### Crystals of space group R3m: birefringence, Debye temperature, volume per atom and density

Calculations with PBE in VASP gave birefringence, Debye temperature, volume per atom and density for 11 crystals of space group R3m, as tabulated below.

\begin{tabular}{lrrrr}
\hline
crystal & birefringence, extraordinary less ordinary index & elastic Debye temperature (K) & volume per atom (Å³) & density (g/cm³) \\
\hline
Al2GaB2N5 & -0.0288 & 812.7 & 9.0 & 4.0 \\
MgAlInO4 & -0.0925 & 553.4 & 11.5 & 4.7 \\
AlAsO3 & -0.0607 & 461.6 & 11.6 & 4.3 \\
ScAlN2 & -0.0617 & 602.9 & 12.6 & 3.3 \\
BaTiO3 & -0.1464 & 374.3 & 13.5 & 5.7 \\
Al2AsP & 0.0000 & 447.7 & 22.2 & 3.0 \\
NaScPBr & -0.5868 & 286.3 & 23.8 & 3.1 \\
BaSrSO & 0.0023 & 250.9 & 24.9 & 4.6 \\
RbScPBr & -0.5222 & 236.1 & 28.7 & 3.5 \\
Na3LiBrCl3 & 0.0020 & 160.0 & 29.1 & 1.9 \\
Na3LiBr3Cl & -0.0013 & 130.6 & 31.9 & 2.3 \\
\hline
\end{tabular}

The highest Debye temperature in the table belongs to Al2GaB2N5 at 812.7 K, the lowest to Na3LiBr3Cl at 130.6 K. Crystals with a larger volume per atom mostly have a lower Debye temperature. ScAlN2 and MgAlInO4 do not fit this pattern. Volume per atom is larger for ScAlN2 (12.6 Å³ against 11.5 Å³), while its Debye temperature is higher (602.9 K against 553.4 K). Averaged over the 5 crystals that contain aluminium, Debye temperature is 575.7 K. Over the other crystals it is 239.7 K. These calculations do not show whether all of these crystals can be made. Some exist only on paper.